# Zirconium vacancies in crystals that contain carbon, calculated outward shift of the neighbours, defect formation energy and maximum shift of a host atom

Calculations with PET-MAD-S 1.6 in UPET 0.3.1 gave the outward shift of the neighbours, defect formation energy and maximum shift of a host atom shown here. The set covers 13 zirconium vacancies in crystals that contain carbon.

<table>
<tr><th>crystal</th><th>crystal structure</th><th>defect</th><th>mean outward shift of neighbours (Å)</th><th>defect formation energy (eV)</th><th>max. shift of a host atom (Å)</th></tr>
<tr><td>Zr4Hf2CN5</td><td>P3m1</td><td>Zr vacancy (site 4 of 4), cell of 35 atoms</td><td>0.09</td><td>2.747</td><td>0.10</td></tr>
<tr><td>Zr8CN7</td><td>C2/m</td><td>Zr vacancy (site 2 of 4), cell of 31 atoms</td><td>0.10</td><td>3.016</td><td>0.11</td></tr>
<tr><td>Zr3CN2</td><td>P-3m1</td><td>Zr vacancy (site 3 of 3), cell of 35 atoms</td><td>0.13</td><td>3.101</td><td>0.15</td></tr>
<tr><td>Zr6CN5</td><td>P-3m1</td><td>Zr vacancy (site 2 of 3), cell of 35 atoms</td><td>0.13</td><td>3.145</td><td>0.15</td></tr>
<tr><td>Zr2HfCN2</td><td>P3m1</td><td>Zr vacancy (next to 6 N), cell of 23 atoms</td><td>0.10</td><td>3.307</td><td>0.11</td></tr>
<tr><td>ZrHf2CN2</td><td>Imm2</td><td>Zr vacancy, cell of 29 atoms</td><td>0.09</td><td>3.775</td><td>0.11</td></tr>
<tr><td>ZrTaAlC</td><td>P-3m1</td><td>Zr vacancy, cell of 31 atoms</td><td>0.11</td><td>4.952</td><td>0.11</td></tr>
<tr><td>ZrTa2C3</td><td>P-3m1</td><td>Zr vacancy, cell of 23 atoms</td><td>0.03</td><td>6.248</td><td>0.12</td></tr>
<tr><td>ZrTaC2</td><td>R-3m</td><td>Zr vacancy, cell of 27 atoms</td><td>0.05</td><td>6.289</td><td>0.11</td></tr>
<tr><td>ZrHf2C2N</td><td>P3m1</td><td>Zr vacancy, +2.4% biaxial strain in the (0001) plane, cell of 23 atoms</td><td>0.11</td><td>6.305</td><td>0.14</td></tr>
<tr><td>Zr2Al4C5</td><td>R-3m</td><td>Zr vacancy, cell of 32 atoms</td><td>0.13</td><td>8.556</td><td>0.15</td></tr>
<tr><td>ZrHfC2</td><td>Pmmn</td><td>Zr vacancy, cell of 31 atoms</td><td>0.09</td><td>9.002</td><td>0.10</td></tr>
<tr><td>Zr3HfC4</td><td>Pm-3m</td><td>Zr vacancy, cell of 31 atoms</td><td>0.10</td><td>9.039</td><td>0.10</td></tr>
</table>

The maximum shift of a host atom and the defect formation energy show no clear relation in this table. Among the 7 crystals that contain nitrogen, the mean defect formation energy is 3.628 eV. Among the others it is 7.348 eV. The defect formation energy is highest for the Zr vacancy in Zr3HfC4 and lowest for the Zr vacancy in Zr4Hf2CN5. The two values are 9.039 eV and 2.747 eV. Defect energies here are for neutral defects. Atoms are exchanged with the pure elements.